Mean nearest-neighbour distance and density of selected crystals of space group P-6m2 that contain silver

The table lists the mean nearest-neighbour distance and density of 7 crystals of space group P-6m2 that contain silver, calculated at the optB88-vdW level with SIESTA. The mean atomic mass requires no calculation and is obtained from the chemical formula.

| crystal | mean nearest-neighbour distance (Å) | mean atomic mass (u) | density (g/cm³) |
|---|---|---|---|
| BaAgAs | 2.9512 | 107 | 6.29 |
| Cu7Ag | 2.5751 | 69 | 9.04 |
| Al3Ag | 2.8393 | 47 | 4.57 |
| InAg9Sb2 | 2.9420 | 111 | 9.07 |
| Mg14AgSb | 3.1033 | 36 | 2.67 |
| InAg9Bi2 | 2.9427 | 125 | 9.88 |
| InAg9Sn2 | 2.9447 | 110 | 9.16 |

With some exceptions, the crystals with a higher mean atomic mass also show a higher density. One departure from the trend concerns BaAgAs and Cu7Ag: the mean atomic mass of BaAgAs is higher (107 u versus 69 u), yet its density (6.29 g/cm³) is lower than that of Cu7Ag (9.04 g/cm³). Density depends on both mean atomic mass and volume per atom. In the case of BaAgAs and Cu7Ag, the heavier atoms of BaAgAs are more than offset by its volume per atom of 28.1 Å³, compared with 12.7 Å³ for Cu7Ag, so that BaAgAs is the less dense of the two. The density ranges from 2.67 g/cm³ for Mg14AgSb to 9.88 g/cm³ for InAg9Bi2. The 3 crystals that contain indium have a mean density of 9.37 g/cm³, compared with 5.64 g/cm³ for the remaining entries.